Computed values for films that contain aluminium: work function and density of states near the Fermi level

The work function and density of states near the Fermi level of 7 films that contain aluminium are shown below. They were computed with SIESTA 5.4.2 at the PW91 level. The crystal structures had been relaxed with PBE before these calculations.

```
crystal	crystal structure	film	work function (eV)	DOS within 0.2 eV of the Fermi level (states/eV per atom)
La2AlGa3Ni2(100)	Cmmm	10.6 Å	3.53	1.0
Al3Co2Ag2(010)	Cm	4.3 Å	3.88	1.5
Al4Co(10-11)	R-3m	9.8 Å	3.89	0.6
TiAl6W(010)	C2/m	9.5 Å	4.08	0.5
AlPt(001)	P2_13	9.8 Å	4.43	0.3
MnAlAu2(110)	Heusler	9.0 Å	4.44	0.4
BeAl2Ni3(010)	Cmmm	6.0 Å	4.49	0.5
```

The work function and the density of states near the Fermi level tend to move in opposite directions. A larger work function usually goes with a lower density of states near the Fermi level. Compare BeAl2Ni3(010) and AlPt(001). The work function is 4.49 eV for BeAl2Ni3(010) and 4.43 eV for AlPt(001). The density of states near the Fermi level is 0.5 states/eV per atom for BeAl2Ni3(010) and 0.3 states/eV per atom for AlPt(001). So BeAl2Ni3(010) has the larger work function but the higher density of states near the Fermi level. A similar work function does not mean a similar density of states near the Fermi level. Al3Co2Ag2(010) and Al4Co(10-11) have a work function of 3.88 eV and 3.89 eV, but a density of states near the Fermi level of 1.5 states/eV per atom and 0.6 states/eV per atom.